**Calculated shortest interatomic distances of crystals that contain iridium**

The table below gives shortest interatomic distances for 9 crystals that contain iridium, calculated with PBEsol using the unnamed code. No calculation went into the mean atomic mass. It is derived from the formula of each crystal.

```
crystal    structure  mean atomic mass (u)  shortest distance (Å)
IrO2            Pa-3                  74.7                   1.99
ZrIr2    cubic Laves                 158.6                   2.60
ZrIr3     Cu3Au type                 167.0                   2.78
VIr3        P6_3/mmc                 156.9                   2.66
Nb3Ir          Pm-3n                 117.7                   2.56
GaIr       CsCl type                 131.0                   2.62
IrGe4         P3_121                  96.5                   2.52
CrIr3     Cu3Au type                 157.2                   2.67
ScIr       CsCl type                 118.6                   2.76
```

The shortest interatomic distance ranges from 1.99 Å for IrO2 to 2.78 Å for ZrIr3. As a rule, the mean atomic mass is higher where the shortest interatomic distance is larger. This is a tendency, not a strict law. Compare ScIr with ZrIr2. Although ScIr has the larger shortest interatomic distance (2.76 Å, against 2.60 Å), its mean atomic mass of 118.6 u is lower than the 158.6 u of ZrIr2.